Calculated elastic constant C11 and lattice parameter a for crystals of space group I-4m2 that contain phosphorus

The table lists the elastic constant C11 and lattice parameter a of 10 crystals of space group I-4m2 that contain phosphorus, calculated with MACE-MPA-0 in MACE.

| crystal | C11 (GPa) | a (Å) |
|---|---|---|
| Ga2CuPS2 | 131.40 | 3.8578 |
| CaNiCuP2 | 187.05 | 3.9104 |
| AlGa2AsP2 | 145.84 | 3.9466 |
| Al3As2P | 147.99 | 3.9895 |
| Ga3As2P | 130.70 | 3.9963 |
| Al5As4P | 145.68 | 4.0101 |
| Al3Ga4As6P | 132.79 | 4.0306 |
| GaIn2AsP2 | 106.64 | 4.1380 |
| In3As2P | 95.29 | 4.3241 |
| ZnNiPCl | 90.50 | 4.6523 |

CaNiCuP2 has the highest elastic constant C11 in the table (187.05 GPa), and ZnNiPCl the lowest elastic constant C11 (90.50 GPa). For the majority of entries, a higher elastic constant C11 is accompanied by a smaller lattice parameter a. The tendency does not hold for Al3As2P relative to Ga2CuPS2: with 147.99 GPa against 131.40 GPa, Al3As2P has the higher elastic constant C11, but its lattice parameter a of 3.9895 Å is larger than that of Ga2CuPS2, 3.8578 Å. For Al3As2P 147.99 GPa, Ga3As2P 130.70 GPa, In3As2P 95.29 GPa, which differ only in one element taken down a group, the elastic constant C11 falls steadily.